None of the numbers below were measured. The minimum direct gaps of these 8 crystals of three elements were calculated with PBE+D3+SOC in SIESTA 5.4.2. The structures themselves were not relaxed in these calculations. That step had been done earlier with PBE. Mean atomic masses need no calculations of this kind, since the formula fixes them.

```
crystal           minimum direct gap (eV)  mean atomic mass (u)
KSrI3 (P4/mbm)                      3.284                101.48
KSrBr3 (P4/mbm)                     3.913                 73.29
CsCu3S2 (P-3m1)                     1.949                 64.61
Ca4Sb2O (I4/mmm)                    1.090                 59.98
KSrCl3 (P4/mbm)                     4.757                 46.61
Ca4As2O (I4/mmm)                    1.434                 46.59
MgGeN2 (R-3m)                       2.621                 31.24
SiGeO4 (Cmmm)                       2.491                 27.45
```

KSrCl3 has the largest minimum direct gap in the table, at 4.757 eV, and Ca4Sb2O the smallest, at 1.090 eV. Whatever the minimum direct gap, the mean atomic mass seems to go its own way in this table. Split the table in two. The 3 crystals that contain potassium average 3.985 eV in minimum direct gap, the others 1.917 eV.